## The minimum direct gap and ionisation energy of films that contain magnesium

The table lists the minimum direct gap and ionisation energy of 10 films that contain magnesium. All values were calculated with r2SCAN in VASP. Relaxation of the structures was done first, with PBE.

```
crystal         crystal structure                     film  minimum direct gap (eV)  ionisation energy (eV)
CsMgCl3(11-20)                  –   7 Å, Cl at the surface                      5.6                     7.1
MgH2(001)                  rutile                    6.0 Å                      4.7                     5.9
MgBe3O4(010)                   Cm                    7.1 Å                      4.6                     6.1
MgTe(11-20)              wurtzite                    4.6 Å                      3.6                     6.3
MgZnO2(11-20)                P3m1                    9.9 Å                      2.5                     6.0
MgSiN2(11-20)                P3m1                    9.3 Å                      2.1                     4.9
Mg5Zn2O7(110)                   –  10 Å, Zn at the surface                      1.6                     5.8
Mg2Sn(111)                      –  12 Å, Mg at the surface                      1.3                     3.5
SrMg2N2(11-20)              P-3m1                    7.3 Å                      1.0                     3.4
Mg4SnPb(110)                    –  10 Å, Sn at the surface                      0.3                     3.7
```

In most pairs of crystals, the one with the higher ionisation energy also has the larger minimum direct gap. MgTe(11-20) and MgH2(001) break the tendency. With 6.3 eV, the ionisation energy of MgTe(11-20) is higher than the 5.9 eV of MgH2(001). Its minimum direct gap, 3.6 eV, is smaller than the 4.7 eV of MgH2(001). CsMgCl3(11-20) has the largest minimum direct gap in the table, at 5.6 eV. Mg4SnPb(110) has the smallest, at 0.3 eV. The ionisation energy is almost equal for MgH2(001) (5.9 eV) and MgZnO2(11-20) (6.0 eV). The minimum direct gap is not: 4.7 eV for MgH2(001), 2.5 eV for MgZnO2(11-20).